Calculated band gap, volume per atom, density of states near the Fermi level and formation energy for crystals that contain aluminium

Below are the band gap, volume per atom, density of states near the Fermi level and formation energy of 9 crystals that contain aluminium. We calculated them with MS2, using GPAW.

```
crystal         structure  band gap (eV)  volume per atom (Å³)  DOS within 0.2 eV of the Fermi level (states/eV per atom)  formation energy (eV/atom)
AlNi            CsCl type          0.000                  11.7                                                       0.42                     −0.6177
Zr3Al3NiCu2         P-62m          0.000                  16.1                                                       0.52                     −0.5543
TiTaAl2              Cmmm          0.000                  16.2                                                       0.58                     −0.3310
Zr3Al3Cu2Rh         P-62m          0.000                  16.7                                                       0.76                     −0.6162
Zr3Al3Cu2Pd         P-62m          0.000                  16.8                                                       0.48                     −0.6049
Zr3Al3Cu2Pt         P-62m          0.000                  16.8                                                       0.49                     −0.6859
Al2Pt        antifluorite          0.000                  17.2                                                       0.39                     −0.8282
LiAl2            fluorite          0.000                  17.4                                                       0.35                      0.2060
Al2Au        antifluorite          0.000                  18.1                                                       0.30                     −0.4436
```

On the whole, a crystal with a larger volume per atom has a lower density of states near the Fermi level. This is a tendency, not a law. Zr3Al3Cu2Rh and AlNi break the pattern. With 16.7 Å³ against 11.7 Å³, Zr3Al3Cu2Rh has the larger volume per atom. Its density of states near the Fermi level of 0.76 states/eV per atom is higher than the 0.42 states/eV per atom of AlNi. The volume per atom ranges from 11.7 Å³ for AlNi to 18.1 Å³ for Al2Au. Zr3Al3Cu2Rh has a volume per atom of 16.7 Å³, and Zr3Al3Cu2Pd one of 16.8 Å³. That is nearly the same. Yet the density of states near the Fermi level is 0.76 states/eV per atom for Zr3Al3Cu2Rh and 0.48 states/eV per atom for Zr3Al3Cu2Pd.